### Exercise: surface energy, density of states near the Fermi level and work function for a set of films that contain silicon

In the table, 15 films that contain silicon appear with their surface energy, density of states near the Fermi level and work function. Each value was calculated with LDA in Quantum ESPRESSO.

```
crystal          crystal structure    film  surface energy (J/m²)  DOS within 0.2 eV of the Fermi level (states/eV per atom)  work function (eV)
LaMgSi(110)                 I4_1md   4.6 Å                   1.10                                                       0.75                 3.5
TiSi(010)                     Cmmm   8.1 Å                   1.50                                                       0.84                 3.9
NbSiC2(10-10)               P6_3mc  13.7 Å                   1.69                                                       0.40                 4.0
TiSiGe(010)                   Fdd2   6.4 Å                   2.08                                                       0.99                 4.2
LiZrSiP(100)                P4/nmm   7.1 Å                   2.12                                                       0.43                 4.2
ZrTiSi4(010)                  Pmmn   3.6 Å                   1.88                                                       0.45                 4.4
VSi2(001)                     Fddd   8.3 Å                   2.39                                                       0.85                 4.4
WMoSi4(100)                   C2/m   3.9 Å                   2.71                                                       1.17                 4.6
TiTaSi4(100)                  Pmma   7.1 Å                   1.77                                                       0.43                 4.6
Ru5Si3(100)                   Pbam   7.8 Å                   2.91                                                       0.86                 4.7
WSiGe(001)                    Cmcm   4.6 Å                   2.20                                                       0.91                 4.9
TiVSi4(001)                   P2/c   8.7 Å                   2.33                                                       0.59                 4.9
Co2NiSi6(11-20)              P-3m1   3.8 Å                   1.90                                                       0.48                 5.0
NiSi(100)                     Pnma   5.0 Å                   2.53                                                       0.70                 5.1
CoNiSi2(010)                Pmn2_1  10.3 Å                   3.10                                                       0.68                 5.1
```

In this set, the surface energy ranged from 1.10 J/m² for LaMgSi(110) to 3.10 J/m² for CoNiSi2(010). When the crystals were compared by surface energy and by work function, a higher surface energy was mostly matched by a larger work function. This did not hold for VSi2(001) and Co2NiSi6(11-20). Although the surface energy was higher for VSi2(001) (2.39 J/m²) than for Co2NiSi6(11-20) (1.90 J/m²), the work function of VSi2(001) (4.4 eV) was smaller than that of Co2NiSi6(11-20) (5.0 eV).